Mean nearest-neighbour distance and surface energy of films that contain nitrogen

The table below lists the mean nearest-neighbour distance and surface energy of 11 films that contain nitrogen, all calculated with SevenNet-l3i5 in SevenNet 0.13.0.

```
crystal,crystal structure,film,mean nearest-neighbour distance (Å),surface energy (J/m²)
SrVN2(010),P2_1/c,7.3 Å,1.96,0.899
TiMoN2(10-10),P-3m1,7.4 Å,2.08,1.556
LuN(001),rock salt,7.1 Å,2.34,1.170
GaAlN2(010),Cm,6.3 Å,1.86,1.892
GdN(001),rock salt,15.0 Å,2.41,0.800
Ca2ZnN2(100),I4/mmm,5.3 Å,2.02,1.095
Sc2AlN3(001),Immm,9.2 Å,2.06,2.074
TiN(001),rock salt,10.6 Å,2.08,1.681
ZrHfCN(11-20),P3m1,9.6 Å,2.20,2.210
ScN(001),rock salt,4.5 Å,2.14,1.015
AlIn2N3(100),Cmc2_1,15.3 Å,1.99,1.305
```

In this table we could not see any clear relation between the surface energy and the mean nearest-neighbour distance. Looking at the mean nearest-neighbour distance, the two ends are GdN(001) (2.41 Å) and GaAlN2(010) (1.86 Å).